Results for crystals of three elements, densities of states near the Fermi level

With LDA in Quantum ESPRESSO 7.5, the densities of states near the Fermi level were calculated for 8 crystals of three elements. The results are listed in the table. A separate method, PBEsol, was used earlier to relax the structures. No calculation gives the mean atomic mass. It is read from the formula.

```
crystal           structure  mean atomic mass (u)  DOS within 0.2 eV of the Fermi level (states/eV per atom)
HfNbSe4               P-4m2                  97.9                                                       0.84
Zr2Ti3N5               Immm                  39.6                                                       0.37
P2TeO2               I4/mmm                  44.3                                                       0.23
YTiO3      cubic perovskite                  37.0                                                       0.36
Mn3Fe3Ni2              P4mm                  56.2                                                       1.34
Ti2AlN             P6_3/mmc                  34.2                                                       0.46
TaSiC2               P6_3mc                  58.3                                                       0.35
Al6CoPt3               P3m1                  80.6                                                       0.31
```

A clear link between mean atomic mass and density of states near the Fermi level is not seen here. The density of states near the Fermi level ranges from 0.23 states/eV per atom for P2TeO2 to 1.34 states/eV per atom for Mn3Fe3Ni2.